For 15 crystals of space group I4mm the table gives density of states near the Fermi level, mean nearest-neighbour distance, c-axis product of resistivity and mean free path and basal-plane Drude plasma energy. The numbers were calculated with PBEsol, run in VASP.

| crystal | DOS within 0.2 eV of the Fermi level (states/eV per atom) | mean nearest-neighbour distance (Å) | c-axis product of resistivity and mean free path (×10⁻¹⁶ Ω m²) | basal-plane Drude plasma energy (eV) |
|---|---|---|---|---|
| Ti2NbCN2 | 0.31 | 2.1012 | 16.7 | 7.8 |
| AlCoCu | 0.49 | 2.4297 | 11.1 | 4.3 |
| ScIrSi3 | 0.32 | 2.4363 | 19.8 | 4.0 |
| LaFeGe3 | 0.49 | 2.4532 | 13.5 | 2.7 |
| FeCoPt | 1.14 | 2.4929 | 12.7 | 6.4 |
| AlNiAg | 0.39 | 2.5059 | 11.6 | 7.0 |
| NaIrSi3 | 0.36 | 2.5085 | 21.2 | 5.8 |
| NiCu2AuSn2 | 0.34 | 2.5527 | 18.1 | 7.0 |
| CoIrRu | 1.26 | 2.5583 | 6.3 | 7.8 |
| NiIrRu | 1.32 | 2.5846 | 6.6 | 7.3 |
| LiLaSi3 | 0.37 | 2.6044 | 50.4 | 6.8 |
| Cu2AuPdSn2 | 0.29 | 2.6488 | 18.7 | 7.6 |
| InCu2Au2Sb | 0.30 | 2.6738 | 27.6 | 7.5 |
| TiWGe | 0.47 | 2.7068 | 14.7 | 3.1 |
| TaWMo | 0.38 | 2.7343 | 10.6 | 7.2 |

The mean nearest-neighbour distance spans from Ti2NbCN2, at 2.1012 Å, to TaWMo, at 2.7343 Å. Plot mean nearest-neighbour distance against basal-plane Drude plasma energy for this set and you get a scatter without an obvious trend.